Table of maximum zone-centre phonon frequency without LO shift, density and minimum optical phonon frequency for crystals that contain tungsten

The table lists the maximum zone-centre phonon frequency without LO shift, density and minimum optical phonon frequency of 10 crystals that contain tungsten, calculated with LDA in VASP.

| crystal | structure | max. phonon at Γ, no LO shift (cm⁻¹) | density (g/cm³) | min. optical phonon at Γ (cm⁻¹) |
|---|---|---|---|---|
| Ta3W | Fm-3m | 187 | 18.0 | 152.3 |
| TiWSi2 | Pmm2 | 441 | 8.5 | 177.0 |
| TaV2W3 | Cmmm | 273 | 15.6 | 63.2 |
| NiW3 | Fm-3m | 193 | 17.7 | 103.7 |
| TaW2 | I4/mmm | 212 | 19.0 | 163.0 |
| TiWC2 | R-3m | 732 | 10.7 | 135.1 |
| W3MoO12 | P4/mmm | 1042 | 6.4 | −385.2 |
| WSi2 | P6_422 | 421 | 10.1 | 156.7 |
| WGe2 | I4/mmm | 277 | 12.3 | 172.3 |
| WTeSe | P-6m2 | 298 | 9.9 | 25.5 |

- The highest density belongs to TaW2, at 19.0 g/cm³. The lowest density belongs to W3MoO12, at 6.4 g/cm³.
- On the whole, the density and the maximum zone-centre phonon frequency without LO shift move in opposite directions: where the density is higher, the maximum zone-centre phonon frequency without LO shift is mostly lower.
- Compare TiWC2 with WTeSe: the density is higher for TiWC2 (10.7 g/cm³) than for WTeSe (9.9 g/cm³), while the maximum zone-centre phonon frequency without LO shift of TiWC2 (732 cm⁻¹) is higher than that of WTeSe (298 cm⁻¹). This is an exception to the tendency.
- A mean density of 17.5 g/cm³ is found for the 3 crystals that contain tantalum, against 10.8 g/cm³ for the remaining ones.

Negative entries in the phonon table are the way imaginary frequencies are written. Where one appears, the structure is not stable as given.